Volume per atom, formation energy and band gap of crystals of space group Pmm2

We calculated the volume per atom, formation energy and band gap of 15 crystals of space group Pmm2. The method was LAK. The program was VASP 6.6.1. The results are collected in the table below. The average atomic mass is given for reference. It follows from the formula of each crystal.

| crystal | mean atomic mass (u) | volume per atom (Å³) | formation energy (eV/atom) | band gap (eV) |
|---|---|---|---|---|
| MgHgTeSe | 107.9 | 32.4 | −0.60 | 0.80 |
| BaTi2PbO6 | 53.6 | 13.6 | −3.05 | 2.58 |
| Al4As3P | 45.5 | 22.8 | −0.62 | 2.05 |
| MgZn3S4 | 43.6 | 20.9 | −1.26 | 3.28 |
| TiSnPb2O6 | 67.7 | 13.6 | −2.17 | 2.90 |
| VWC2 | 64.7 | 10.1 | −0.08 | 0.00 |
| SrPbPBr | 101.4 | 42.7 | −1.03 | 0.39 |
| Ba2TiSnO6 | 53.7 | 13.9 | −3.00 | 2.79 |
| Mg2TiSnO6 | 31.1 | 13.4 | −2.53 | 2.90 |
| AlIn3As2P2 | 72.9 | 26.6 | −0.49 | 1.24 |
| TaVN2 | 65.0 | 10.0 | −1.21 | 0.00 |
| TaWC2 | 97.2 | 11.2 | −0.14 | 0.00 |
| KScZr2O6 | 36.2 | 14.6 | −3.38 | 4.11 |
| KScSn2O6 | 41.7 | 13.8 | −2.32 | 2.46 |
| ZnCdSeS | 72.2 | 25.1 | −0.93 | 1.70 |

The formation energy and the band gap tend to move in opposite directions. Where the formation energy is higher, the band gap is usually smaller. A few crystals may not follow this. The trend has exceptions, and MgZn3S4 and BaTi2PbO6 are one example. MgZn3S4 has a higher formation energy than BaTi2PbO6 (−1.26 eV/atom versus −3.05 eV/atom). Still, the band gap of MgZn3S4 is larger (3.28 eV versus 2.58 eV). Now split the table into two groups. 6 crystals contain oxygen. Their mean formation energy is −2.74 eV/atom. The remaining crystals have a mean formation energy of −0.71 eV/atom. Let us start with the formation energy. VWC2 has the highest formation energy in the table, at −0.08 eV/atom. KScZr2O6 has the lowest, at −3.38 eV/atom.